**Computed volume per atom and minimum optical phonon frequency of crystals that contain oxygen**

The values of volume per atom and minimum optical phonon frequency below were calculated, not measured. They cover 10 crystals that contain oxygen and were obtained with PBEsol in SIESTA.

```
crystal,structure,volume per atom (Å³),min. optical phonon at Γ (cm⁻¹)
MgMnO2,P3m1,12.607,120
La2MgHfO6,R-3,12.931,-59
Ag3NO4,P-43n,12.356,-45
SnS2O6,Pa-3,14.119,-42
NaSb3O9,P6/mmm,14.877,-45
Bi2SCl2O,P-4m2,21.644,-67
Mg3ZnO4,C2/m,9.553,151
TaSbO5,Cmmm,18.917,-217
Bi4PBrO4,C2/m,18.900,36
MoO2,rutile,10.816,124
```

As a tendency, a higher minimum optical phonon frequency goes with a smaller volume per atom. The tendency does not hold for Bi4PBrO4 and La2MgHfO6. Bi4PBrO4 has a higher minimum optical phonon frequency (36 cm⁻¹ vs. -59 cm⁻¹). Its volume per atom is nonetheless larger (18.900 Å³ vs. 12.931 Å³). Averaged over the 3 crystals that contain magnesium, the volume per atom is 11.697 Å³. The remaining crystals give 15.947 Å³. For the volume per atom, Mg3ZnO4 marks the low end of the table and Bi2SCl2O the high end.

Imaginary phonon frequencies appear in the table with a negative sign. Where they occur, the structure is not stable in its present form.